The table lists the ionisation energy, minimum direct gap and electron affinity of 16 films that contain gallium, calculated with HSE06 in VASP. All calculations used structures previously relaxed with PBE.

```
crystal              crystal structure                     film  ionisation energy (eV)  minimum direct gap (eV)  electron affinity (eV)
AlGaIn2Sb4(010)                     Cm                   11.4 Å                    5.02                     1.18                    3.84
GaCuSe2(110)                     I-42d                    8.0 Å                    5.88                     2.00                    3.88
GaInAsP(11-20)                     R3m                    6.2 Å                    5.49                     1.26                    4.44
Al2Ga3P5(11-20)                    R3m                    7.8 Å                    6.00                     2.41                    3.94
AlGa2As3(11-20)                   P3m1                    8.1 Å                    5.55                     2.06                    3.79
Al2GaSb3(11-20)                   P3m1                    8.8 Å                    5.20                     1.78                    3.84
Ga2BAs3(100)                      Imm2                    7.6 Å                    5.35                     1.27                    4.08
GaInP2(11-20)                     P3m1                    4.0 Å                    6.13                     2.73                    3.46
Ga2In2SbAsN2(11-20)                  –   8 Å, Sb at the surface                    5.25                     1.00                    4.26
GaIn2As3(11-20)                   P3m1                    8.6 Å                    5.35                     1.49                    3.86
GaSb(110)                  zinc blende                   11.0 Å                    4.89                     1.31                    3.82
Al3GaAs3P(11-20)                   R3m                   10.0 Å                    5.78                     1.92                    4.26
CsGaS2(001)                       C2/c                    5.5 Å                    5.67                     3.81                    1.87
Al2GaSbAs2(010)                     Cm                    8.4 Å                    5.52                     1.92                    3.82
AlGa3O6(100)                         –  12 Å, Al at the surface                    7.96                     4.09                    3.87
Ga3Sb2As(100)                     Imm2                    6.4 Å                    5.12                     1.23                    4.34
```

In most of the table, where the minimum direct gap is larger, the ionisation energy is higher as well. Al2GaSb3(11-20) and GaInAsP(11-20) run against this tendency. Although the minimum direct gap of Al2GaSb3(11-20) is larger, 1.78 eV as against 1.26 eV, its ionisation energy (5.20 eV) is lower than that of GaInAsP(11-20) (5.49 eV). The tendency is also broken by GaSb(110) and Ga2In2SbAsN2(11-20). Although the minimum direct gap of GaSb(110) is larger, at 1.31 eV against 1.00 eV, its ionisation energy of 4.89 eV is lower than the 5.25 eV of Ga2In2SbAsN2(11-20).